The following table holds the band gap and lattice parameter b of 7 crystals of space group I2_12_12_1 that contain phosphorus. All values come from calculations with r2SCAN in the unnamed plane-wave code.

| crystal | band gap (eV) | b (Å) |
|---|---|---|
| CdAsP | 0.8 | 7.6258 |
| MgPbAsP | 0.5 | 6.1030 |
| MgSnAsP | 1.4 | 6.0270 |
| MgGeAsP | 1.6 | 5.8988 |
| MgSiAsP | 1.6 | 5.8536 |
| ZnGeAsP | 1.2 | 5.5743 |
| AlGaAsP | 1.8 | 5.5713 |

The table shows a tendency for the band gap to decrease as the lattice parameter b increases. A comparison of MgGeAsP and ZnGeAsP runs against this tendency. MgGeAsP has the larger lattice parameter b of the two (5.8988 Å against 5.5743 Å), while its band gap (1.6 eV) is larger than that of ZnGeAsP (1.2 eV). Along the series MgSiAsP 5.8536 Å, MgGeAsP 5.8988 Å, MgSnAsP 6.0270 Å, MgPbAsP 6.1030 Å, where only one element moves down its group, the lattice parameter b rises at each step. CdAsP gives the largest lattice parameter b, 7.6258 Å. At the other end, AlGaAsP gives 5.5713 Å. Close values of the lattice parameter b (6.1030 Å for MgPbAsP, 6.0270 Å for MgSnAsP) do not bring close values of the band gap, which are 0.5 eV and 1.4 eV.